These 12 crystals of two elements are listed with their mean nearest-neighbour distance, density and formation energy, which we calculated with PW91 in GPAW. Unlike the other columns, the mean atomic mass is fixed by the formula rather than calculated.

| crystal | mean nearest-neighbour distance (Å) | mean atomic mass (u) | density (g/cm³) | formation energy (eV/atom) |
|---|---|---|---|---|
| GeO2 (rutile) | 1.902 | 34.88 | 5.94 | -1.63 |
| MoB2 (P6_3/mmc) | 1.936 | 39.19 | 7.08 | -0.43 |
| ReC2 (P6_3/mmc) | 2.121 | 70.08 | 11.97 | 1.31 |
| InC (P6_3/mmc) | 2.231 | 63.42 | 6.38 | 1.35 |
| La2O3 (P-3m1) | 2.445 | 65.16 | 6.51 | -3.45 |
| GaAs (wurtzite) | 2.492 | 72.32 | 5.02 | -0.34 |
| FeCo3 (Cu3Au type) | 2.511 | 58.16 | 8.63 | 0.01 |
| Mg3As2 (Pn-3m) | 2.689 | 44.55 | 3.09 | -0.50 |
| Li3Pd (I4/mmm) | 2.705 | 31.81 | 3.55 | -0.32 |
| Al2Si (CdI2 type) | 2.762 | 27.35 | 2.87 | 0.17 |
| ScTe (NiAs type) | 2.948 | 86.28 | 5.60 | -1.20 |
| Ca3Ag (Cu3Au type) | 3.564 | 57.03 | 2.96 | -0.06 |

Density and mean nearest-neighbour distance roughly move against each other: where the density is higher, the mean nearest-neighbour distance is mostly smaller. Take FeCo3 and GeO2: the density is higher for FeCo3 (8.63 g/cm³ against 5.94 g/cm³), but the mean nearest-neighbour distance is larger (2.511 Å against 1.902 Å). ScTe and Mg3As2 break the trend too: ScTe has the higher density, 5.60 g/cm³ against 3.09 g/cm³, yet its mean nearest-neighbour distance is larger, 2.948 Å against 2.689 Å. The mean nearest-neighbour distance spans from GeO2, at 1.902 Å, to Ca3Ag, at 3.564 Å.

Keep in mind that PW91 usually overestimates volumes a little. The densities are then a little too low.